### Crystals that contain niobium: longitudinal speed of sound, heat capacity at 300 K and Poisson's ratio

For 13 crystals that contain niobium, the longitudinal speed of sound, heat capacity at 300 K and Poisson's ratio were calculated with PET-OMAD-S in UPET 0.3.1 and are given in the table.

```json
[
  {"crystal": "TaNb3", "structure": "Fm-3m", "longitudinal speed of sound (km/s)": 4.1, "isobaric heat capacity at 300 K (J/(K·mol of atoms))": 24.38, "Poisson's ratio": 0.44},
  {"crystal": "Ta3Nb", "structure": "Fm-3m", "longitudinal speed of sound (km/s)": 3.6, "isobaric heat capacity at 300 K (J/(K·mol of atoms))": 24.56, "Poisson's ratio": 0.43},
  {"crystal": "Nb3W", "structure": "Fm-3m", "longitudinal speed of sound (km/s)": 4.4, "isobaric heat capacity at 300 K (J/(K·mol of atoms))": 24.12, "Poisson's ratio": 0.41},
  {"crystal": "NbMo3", "structure": "Cmmm", "longitudinal speed of sound (km/s)": 5.8, "isobaric heat capacity at 300 K (J/(K·mol of atoms))": 23.45, "Poisson's ratio": 0.34},
  {"crystal": "NbMo3", "structure": "P4/mmm", "longitudinal speed of sound (km/s)": 5.8, "isobaric heat capacity at 300 K (J/(K·mol of atoms))": 23.40, "Poisson's ratio": 0.34},
  {"crystal": "Nb3VFe4Sb4", "structure": "P-43m", "longitudinal speed of sound (km/s)": 5.5, "isobaric heat capacity at 300 K (J/(K·mol of atoms))": 23.27, "Poisson's ratio": 0.34},
  {"crystal": "NbGaO4", "structure": "P2/c", "longitudinal speed of sound (km/s)": 7.1, "isobaric heat capacity at 300 K (J/(K·mol of atoms))": 19.02, "Poisson's ratio": 0.33},
  {"crystal": "TaNb3C4", "structure": "Pm-3m", "longitudinal speed of sound (km/s)": 6.9, "isobaric heat capacity at 300 K (J/(K·mol of atoms))": 19.02, "Poisson's ratio": 0.29},
  {"crystal": "Ta3NbC4", "structure": "Pm-3m", "longitudinal speed of sound (km/s)": 6.2, "isobaric heat capacity at 300 K (J/(K·mol of atoms))": 18.68, "Poisson's ratio": 0.29},
  {"crystal": "TaNbP2", "structure": "Pc", "longitudinal speed of sound (km/s)": 6.0, "isobaric heat capacity at 300 K (J/(K·mol of atoms))": 21.83, "Poisson's ratio": 0.27},
  {"crystal": "Zr3NbC4", "structure": "Pm-3m", "longitudinal speed of sound (km/s)": 7.8, "isobaric heat capacity at 300 K (J/(K·mol of atoms))": 18.99, "Poisson's ratio": 0.23},
  {"crystal": "Nb2MoB6", "structure": "R-3m", "longitudinal speed of sound (km/s)": 8.3, "isobaric heat capacity at 300 K (J/(K·mol of atoms))": 17.18, "Poisson's ratio": 0.22},
  {"crystal": "ZrNb2B6", "structure": "R-3m", "longitudinal speed of sound (km/s)": 8.7, "isobaric heat capacity at 300 K (J/(K·mol of atoms))": 16.56, "Poisson's ratio": 0.19}
]
```

The heat capacity at 300 K ranges from 16.56 J/(K·mol of atoms) for ZrNb2B6 to 24.56 J/(K·mol of atoms) for Ta3Nb. The heat capacity at 300 K mostly decreases as the longitudinal speed of sound increases. An exception is NbGaO4: its longitudinal speed of sound is higher than that of Ta3NbC4 (7.1 km/s against 6.2 km/s), yet its heat capacity at 300 K is higher (19.02 J/(K·mol of atoms) against 18.68 J/(K·mol of atoms)). Crystals that contain carbon, 3 in number, have a mean heat capacity at 300 K of 18.90 J/(K·mol of atoms). For the others the mean is 21.78 J/(K·mol of atoms).